Calculated values of net spin moment per atom, mean nearest-neighbour distance, surface energy and work function for 10 films that contain silver follow. Method: PBE, program: VASP.

| crystal | crystal structure | film | net moment per atom (μB) | mean nearest-neighbour distance (Å) | surface energy (J/m²) | work function (eV) |
|---|---|---|---|---|---|---|
| Co3Ag(111) | Cu3Au type | 4.3 Å | 1.4 | 2.415 | 1.3 | 4.83 |
| CoAg(11-20) | R-3m | 6.8 Å | 0.9 | 2.505 | 1.0 | 4.27 |
| CrAgO2(10-10) | R-3m | 5.2 Å | 0.7 | 1.924 | 1.3 | 4.46 |
| CoCuAg(010) | P2_1/m | 6.7 Å | 0.6 | 2.456 | 1.2 | 4.29 |
| AlCoAg(11-20) | P3m1 | 7.0 Å | 0.5 | 2.478 | 1.1 | 4.27 |
| PrAg2Si2(100) | I4/mmm | 4.2 Å | 0.5 | 2.571 | 1.2 | 3.77 |
| Ni5Ag2(100) | C2/m | 5.1 Å | 0.4 | 2.458 | 1.4 | 4.55 |
| NiAg2Pd(110) | Pmmm | 4.6 Å | 0.2 | 2.631 | 1.0 | 4.86 |
| CeCuAgGe2(100) | I-4m2 | 4.2 Å | 0.2 | 2.597 | 1.1 | 3.84 |
| Al2CoAg(110) | P4/mmm | 8.2 Å | 0.0 | 2.520 | 1.4 | 4.69 |

- Of all entries, Co3Ag(111) reaches the largest net spin moment per atom (1.4 μB), while Al2CoAg(110) has the smallest (0.0 μB).
- Where the net spin moment per atom is larger, the mean nearest-neighbour distance is usually smaller.
- Compare CoAg(11-20) with CoCuAg(010): net spin moment per atom 0.9 μB and 0.6 μB, mean nearest-neighbour distance 2.505 Å and 2.456 Å. Here the larger net spin moment per atom comes with the larger mean nearest-neighbour distance.